Calculated volume per atom and lattice parameter c for crystals of space group I-42d

This table holds calculated volume per atom and lattice parameter c for 8 crystals of space group I-42d. The calculations used MS2 and were run in GPAW 26.7.0.

| crystal | volume per atom (Å³) | c (Å) |
|---|---|---|
| CdGeAs2 | 24.998 | 11.2961 |
| MgGeAs2 | 24.670 | 11.1219 |
| CdSiAs2 | 23.717 | 10.9512 |
| MgSiAs2 | 23.436 | 10.7189 |
| ZnSiAs2 | 21.347 | 10.9219 |
| GaAlP2 | 20.614 | 10.9743 |
| BeGeAs2 | 19.700 | 10.8326 |
| BeSiAs2 | 18.887 | 10.6410 |

- Where the lattice parameter c is larger, the volume per atom is mostly larger too.
- The tendency does not hold for GaAlP2 and MgSiAs2. With 10.9743 Å against 10.7189 Å, GaAlP2 has the larger lattice parameter c, but its volume per atom, 20.614 Å³, is smaller than that of MgSiAs2, 23.436 Å³.
- In this set, CdGeAs2 has the largest volume per atom and BeSiAs2 the smallest volume per atom, with values of 24.998 Å³ and 18.887 Å³.